The table lists the formation energy and degree of spin polarisation near the Fermi level of 7 crystals of space group P-3m1. All values were calculated with PBEsol in VASP.

| crystal | formation energy (eV/atom) | degree of spin polarisation (%) |
|---|---|---|
| Co2W | 0.2986 | 40.43 |
| MnNiTe2 | -0.1312 | 8.36 |
| NdAuPb | -0.5453 | 64.82 |
| ZnCu2PbO4 | -0.7163 | 30.05 |
| Cs2HfVBr6 | -1.4062 | 78.35 |
| Pr2TeO2 | -2.8675 | 100.00 |
| Pr2SeO2 | -3.0583 | 100.00 |

In most cases, where the formation energy is higher, the degree of spin polarisation near the Fermi level is lower. Compare Co2W and MnNiTe2. Co2W has the higher formation energy, 0.2986 eV/atom against -0.1312 eV/atom. Its degree of spin polarisation near the Fermi level, 40.43 %, is still higher than the 8.36 % of MnNiTe2.